Minimum direct gaps in a set of crystals that contain oxygen

For 10 crystals that contain oxygen, the minimum direct gaps given below were calculated with PBE using Quantum ESPRESSO 7.5. Before these calculations, the crystal structures had been relaxed with PBEsol. The formula alone fixes the mean atomic mass, so this column is not a calculated result.

| crystal | minimum direct gap (eV) | mean atomic mass (u) |
|---|---|---|
| BaZrGa2O6 (R32) | 2.720 | 46 |
| Sn2CO6 (C222) | 1.750 | 38 |
| Sc2O3 (C2/m) | 3.840 | 28 |
| Mg2SnO4 (Pbam) | 2.995 | 33 |
| YGa2InO6 (R3) | 2.751 | 44 |
| NbAlO4 (P-42_1m) | 2.901 | 31 |
| YBiH2O4 (Pm) | 3.236 | 45 |
| Ta2Cd2O7 (Fd-3m) | 2.539 | 64 |
| Ba2TeSeO6 (Pm) | 3.165 | 58 |
| ZnSiO3 (Imm2) | 2.618 | 28 |

No clear link between minimum direct gap and mean atomic mass can be seen in these values. Among these crystals, Sn2CO6 has the smallest minimum direct gap, 1.750 eV, while that of Sc2O3 is largest, 3.840 eV.